Using VASP with PBEsol, we computed the density of states near the Fermi level and change in volume per atom of 9 point defects in crystals that contain silver. The results are listed in the table.

| crystal | crystal structure | defect | DOS within 0.4 eV of the Fermi level (states/eV per atom) | change in volume (%) |
|---|---|---|---|---|
| Ag3Sn | Pmmn | 25% Sb | 0.252 | 0.6 |
| Ag2F | CdI2 type | Au-doped, cell of 27 atoms | 0.123 | 0.2 |
| CaAgGe | P-62m | 16.7% In | 0.437 | 1.8 |
| Mg2Cd3Ag3 | P-6m2 | In-doped, cell of 24 atoms | 0.276 | 0.7 |
| SrAg4Sb2 | R-3m | 25% Cd | 0.231 | 2.1 |
| Ba2Ag2BiP | P-6m2 | 25% Cs | 0.204 | 5.5 |
| SrAg2Si2 | I4/mmm | Ba-doped, cell of 25 atoms | 0.312 | 1.4 |
| Ag5Pb2O6 | P-31m | 16.7% In | 0.090 | -1.5 |
| Li3Ag | P6_3/mmc | 25% Pd | 0.353 | -3.1 |

No clear relation between change in volume per atom and density of states near the Fermi level could be seen in this table. The largest change in volume per atom in the table was found for Ba2Ag2BiP with 25% Cs, at 5.5 %, while the smallest change in volume per atom was that of Li3Ag with 25% Pd, at -3.1 %.